### Calculated elastic constant C12, volume per atom and elastic constant C11, crystals of space group P-4m2 that contain antimony

Here we collect elastic constant C12, volume per atom and elastic constant C11 of 9 crystals of space group P-4m2 that contain antimony, each value calculated with PET-MAD-S 1.6 using UPET 0.3.1.

```
crystal     C12 (GPa)  volume per atom (Å³)  C11 (GPa)
InAlSb2          21.9                  32.1         81
In4Sb3As         20.8                  33.2         82
In4Sb3P          21.7                  32.4         83
Ag2Au2PdSb       99.6                  21.1         84
In4Sb3N          36.3                  28.9         86
Al3InSb4         21.7                  30.8         87
GaAlSb2          20.3                  29.2         91
Al4Sb3As         21.5                  27.8        100
Y2CuAuSb4        57.4                  23.6        117
```

The table shows the volume per atom mostly running against the elastic constant C11: higher elastic constant C11, smaller volume per atom. Not every pair follows the pattern. For GaAlSb2 and Ag2Au2PdSb, the elastic constants C11 are 91 GPa and 84 GPa, so GaAlSb2 has the higher elastic constant C11, yet the volumes per atom are 29.2 Å³ and 21.1 Å³, and the volume per atom of GaAlSb2 is the larger one. The volume per atom is largest for In4Sb3As (33.2 Å³) and smallest for Ag2Au2PdSb (21.1 Å³).